For a first look at crystals that contain cadmium, the table shows the minimum optical phonon frequency, maximum zone-centre phonon frequency without LO shift, density and band gap of 19 of them, as calculated with PBEsol in VASP 6.6.1.

```
crystal              structure  min. optical phonon at Γ (cm⁻¹)  max. phonon at Γ, no LO shift (cm⁻¹)  density (g/cm³)  band gap (eV)
NaCdCl3       cubic perovskite                            -94.8                                 267.2            2.965            1.7
Cs3CdCl5                I4/mcm                             12.4                                 272.9            3.664            3.6
Mg3Cd3As4                P-42m                            -51.2                                 307.2            4.850            0.0
RbCdF3        cubic perovskite                             54.9                                 418.3            4.895            3.0
CsCdI2Br                  Pmmm                             16.0                                 159.6            5.104            1.3
MgCd5Te6                  P3m1                             16.2                                 261.2            5.485            0.9
NaCdO2                  P4/mmm                            140.1                                 448.9            5.738            0.0
Cd2HgSeS2                I-4m2                             33.2                                 273.5            6.016            0.3
Cd3HgTe2S2                P3m1                             18.4                                 273.7            6.035            0.0
ZnCd3HgSe5                  Cm                             23.5                                 208.7            6.114            0.2
Cd4Hg2Te3Se3              P3m1                             18.0                                 189.2            6.488            0.0
Cd2SeS                  P4/mmm                             38.9                                 201.7            6.613            0.0
MgZn4CdO6                 P2/m                            100.8                                 534.3            6.656            0.6
Zn2CdSb2                 P-3m1                             47.8                                 158.8            6.917            0.0
Cd2HgF6                  P-3m1                             59.6                                 348.4            7.387            1.8
ZnCd                   WC type                             61.8                                 157.3            8.350            0.0
ZrCd2                   I4/mmm                             96.0                                 156.6            8.549            0.0
SrCdHg2                Heusler                             60.6                                 125.0            9.955            0.0
ZnCd2Pt                 P4/mmm                             95.7                                 187.2           11.703            0.0
```

As a general tendency, the minimum optical phonon frequency is higher where the density is higher. The trend is not followed by Zn2CdSb2 and NaCdO2. The density of Zn2CdSb2 is higher (6.917 g/cm³, against 5.738 g/cm³ for NaCdO2), while the minimum optical phonon frequency of Zn2CdSb2, at 47.8 cm⁻¹, is lower than the 140.1 cm⁻¹ of NaCdO2. Mg3Cd3As4 and RbCdF3 are close in density, 4.850 g/cm³ against 4.895 g/cm³, yet they differ clearly in minimum optical phonon frequency, -51.2 cm⁻¹ against 54.9 cm⁻¹.

A quick word on reading this table: a negative phonon frequency here stands for an imaginary frequency. It tells us that the structure is not stable in this form.